Here are 15 crystals that contain lanthanum. The columns show minimum optical phonon frequency, mean nearest-neighbour distance, maximum zone-centre phonon frequency without LO shift and density. These are calculated values. The method is PET-OMat-S, and the program is UPET.

| crystal | min. optical phonon at Γ (cm⁻¹) | mean nearest-neighbour distance (Å) | max. phonon at Γ, no LO shift (cm⁻¹) | density (g/cm³) |
|---|---|---|---|---|
| La2AlBiO6 (P4/mmm) | -249.31 | 2.14 | 773.12 | 6.989 |
| La2TiBiO6 (P4/mmm) | -248.76 | 2.19 | 683.33 | 6.910 |
| LaTlCdMoO6 (F-43m) | -235.62 | 2.15 | 797.44 | 7.487 |
| La2ScBiO6 (P4/mmm) | -226.52 | 2.24 | 651.26 | 6.701 |
| LaAl2FeO6 (I-42m) | -220.41 | 1.98 | 744.81 | 5.548 |
| La2PtSi6 (Amm2) | -193.78 | 2.54 | 441.43 | 5.736 |
| La3YAl4O12 (Im-3m) | -135.23 | 2.05 | 738.42 | 6.162 |
| La2NiSiTe6 (P4/mmm) | -108.45 | 2.78 | 248.66 | 6.446 |
| LaGa3Te4 (I422) | -58.34 | 2.96 | 171.00 | 6.297 |
| La2ZnNiSb4 (P-4m2) | -36.69 | 2.94 | 174.93 | 7.351 |
| La2CuIrSb4 (P-4m2) | -31.44 | 2.96 | 177.97 | 8.331 |
| LaGePb (P-6m2) | 12.49 | 3.05 | 152.26 | 7.943 |
| La2ZnPt (P4/mmm) | 52.73 | 3.20 | 116.81 | 8.619 |
| LaCoAgGe2 (I-4m2) | 82.30 | 2.69 | 218.10 | 7.704 |
| La2SeO2 (P-3m1) | 97.50 | 2.56 | 376.05 | 6.174 |

The minimum optical phonon frequency tends to go against the maximum zone-centre phonon frequency without LO shift. Crystals whose maximum zone-centre phonon frequency without LO shift is higher mostly have a minimum optical phonon frequency that is lower. Not every pair fits. La2SeO2 has the higher maximum zone-centre phonon frequency without LO shift, 376.05 cm⁻¹ compared with 171.00 cm⁻¹ for LaGa3Te4. Its minimum optical phonon frequency, 97.50 cm⁻¹, is higher than the -58.34 cm⁻¹ of LaGa3Te4. La2SeO2 has the highest minimum optical phonon frequency in the table, at 97.50 cm⁻¹. La2AlBiO6 has the lowest, at -249.31 cm⁻¹. Split the table into two groups. The 3 crystals that contain bismuth have a mean minimum optical phonon frequency of -241.53 cm⁻¹. The rest average -64.58 cm⁻¹.

The table lists frequencies as negative numbers in some rows. By convention, a negative value marks an imaginary frequency. So the structure is not stable in this form.